The following table holds calculated values of the density and volume per atom for 9 crystals that contain aluminium. The calculations were done with r2SCAN in VASP. The mean atomic mass in the table was not calculated but follows from the formula of each crystal.

```
crystal     structure  mean atomic mass (u)  density (g/cm³)  volume per atom (Å³)
Al2InSbAs2       P3m1                 73.40            4.567                 26.68
AlIn2BAs4        Pmm2                 70.89            5.140                 22.90
Al2B3Sb5          R3m                 69.52            5.133                 22.49
Al4Sb3P         P-43m                 63.02            3.874                 27.01
Al3SbAs2         Imm2                 58.76            3.913                 24.93
AlGa2Co3       P4/mmm                 57.20            8.327                 11.41
Sr3Al2Si2        Immm                 53.28            3.164                 27.97
Al3Co4Si           R3                 43.10            6.276                 11.40
Cr2AlB2          Cmmm                 30.52            5.441                  9.31
```

Of all crystals listed, AlGa2Co3 has the highest density, at 8.327 g/cm³, and Sr3Al2Si2 the lowest, at 3.164 g/cm³. A tendency can be seen for the volume per atom to be smaller where the density is higher. An exception is seen with AlGa2Co3 and Cr2AlB2: AlGa2Co3 has the higher density (8.327 g/cm³ against 5.441 g/cm³), yet its volume per atom (11.41 Å³) is larger than that of Cr2AlB2 (9.31 Å³). For AlGa2Co3 a mean atomic mass of 57.20 u is found, compared with 30.52 u for Cr2AlB2. Density being the mean atomic mass over the volume per atom, this heavier mass accounts for AlGa2Co3 being denser than Cr2AlB2 despite its larger volume per atom.